I ran LDA calculations in SIESTA on 9 sheets that contain selenium to get their electron affinity and ionisation energy. The table gives the results. The geometries come from an earlier relaxation with rev-vdW-DF2.

| crystal | form | electron affinity (eV) | ionisation energy (eV) |
|---|---|---|---|
| Sc2Ge2Se5 | 2 layers | 5.180 | 6.084 |
| MoSe2 | 3 layers | 4.379 | 5.413 |
| Sb2Se3 | 2 layers | 4.597 | 5.312 |
| MnGeP2Se6 | 2 layers | 4.514 | 5.134 |
| WTeSe | single layer | 3.919 | 5.125 |
| Ge2SeS | single layer | 3.586 | 4.848 |
| W2Te3Se | 2 layers | 3.848 | 4.807 |
| GeSe | 3 layers | 3.852 | 4.763 |
| SnSe | single layer | 3.656 | 4.638 |

The ionisation energy ranges from 4.638 eV for SnSe to 6.084 eV for Sc2Ge2Se5. On the whole, the ionisation energy is higher where the electron affinity is larger. An exception I find is GeSe, whose electron affinity (3.852 eV) is larger than that of Ge2SeS (3.586 eV) while its ionisation energy (4.763 eV) is lower than that of Ge2SeS (4.848 eV).